**Table of ionisation energy and minimum direct gap for films with (10-10) faces**

For 10 films with (10-10) faces, the ionisation energy and minimum direct gap were calculated with PW91 using VASP 6.6.1, and the results are collected below. Lattice parameters and atomic positions were fixed at the values from a PBEsol relaxation.

| crystal | crystal structure | film | ionisation energy (eV) | minimum direct gap (eV) |
|---|---|---|---|---|
| BeO(10-10) | wurtzite | 18.7 Å | 7.14 | 5.82 |
| Al2S3(10-10) | R-3c | 5.2 Å | 6.70 | 3.07 |
| LiGaS2(10-10) | P-3m1 | 9.2 Å | 6.29 | 1.67 |
| ZnO(10-10) | wurtzite | 5.6 Å | 5.85 | 1.33 |
| Al6SbAs3P2(10-10) | P31m | 6.0 Å | 5.40 | 1.13 |
| SiC(10-10) | P6_3mc | 10.7 Å, H-capped | 5.07 | 2.60 |
| CdPb2SeS2(10-10) | P-3m1 | 10.7 Å | 4.97 | 0.87 |
| Si(10-10) | P6_3/mmc | 9.9 Å, H-capped | 4.64 | 0.82 |
| Al2Ga3InSb6(10-10) | P31m | 19.7 Å | 4.61 | 0.61 |
| NaS(10-10) | P-62m | 17.6 Å | 3.72 | 1.19 |

Al2Ga3InSb6(10-10) sits at the bottom of the minimum direct gap range with 0.61 eV, and BeO(10-10) at the top with 5.82 eV. A larger minimum direct gap mostly goes with a higher ionisation energy, though not in every case. SiC(10-10) runs against this trend: its minimum direct gap is larger than that of ZnO(10-10) (2.60 eV against 1.33 eV), yet its ionisation energy is lower (5.07 eV against 5.85 eV).